### Crystals that contain fluorine: band gaps

For this table I ran SIESTA with LDA on 6 crystals that contain fluorine and took their band gaps from the output. The crystal structures I started from were relaxed with r2SCAN+D3(BJ). The column with the mean atomic mass is taken from the formula, not from the calculations.

| crystal | structure | band gap (eV) | mean atomic mass (u) |
|---|---|---|---|
| ScH4NF4 | I4/mcm | 5.948 | 14 |
| C5F4 | P2_1/c | 2.934 | 15 |
| ScAuF4 | Cmmm | 0.820 | 53 |
| AlAuF4 | Cmmm | 0.563 | 50 |
| GaAuF4 | Cmmm | 0.248 | 57 |
| InAuF4 | Cmmm | 0.000 | 65 |

ScH4NF4 comes out on top in band gap at 5.948 eV, while InAuF4 sits at the bottom with 0.000 eV. As far as I can see, band gap tends to drop as mean atomic mass rises in this set. I'd point out ScAuF4 and AlAuF4 as a counterexample. ScAuF4 has a mean atomic mass of 53 u and AlAuF4 one of 50 u, while their band gaps are 0.820 eV and 0.563 eV, so the band gap of ScAuF4 is larger.